Crystals of space group P-42_1m: volume per atom and formation energy

For 12 crystals of space group P-42_1m, volume per atom and formation energy were calculated with SevenNet-0, using SevenNet. The results are collected below. Mean atomic masses are taken from the formulas, not from the calculations.

| crystal | mean atomic mass (u) | volume per atom (Å³) | formation energy (eV/atom) |
|---|---|---|---|
| AlPO4 | 20.3 | 8.185 | -2.1866 |
| ZrSiO4 | 30.6 | 10.540 | -2.8378 |
| TiRuO4 | 35.5 | 10.923 | -1.9887 |
| TaAlO4 | 45.3 | 10.989 | -2.8562 |
| GeSnO4 | 42.6 | 11.131 | -1.6416 |
| Y2Si3N4O3 | 30.5 | 12.078 | -2.1329 |
| HfNbO4 | 55.9 | 12.590 | -2.9631 |
| Sr2MgSi2O7 | 30.6 | 14.273 | -3.0308 |
| Sr2MgGe2O7 | 38.1 | 15.331 | -2.4491 |
| Sr2MgSn2O7 | 45.7 | 17.238 | -2.2023 |
| Sr2MgPb2O7 | 60.5 | 18.022 | -1.8106 |
| TlBiF4 | 81.6 | 22.802 | -2.1999 |

Compared crystal by crystal, mean atomic mass and formation energy follow no recognizable pattern. No crystal in the table exceeds the formation energy of GeSnO4, -1.6416 eV/atom, and none falls below that of Sr2MgSi2O7, -3.0308 eV/atom.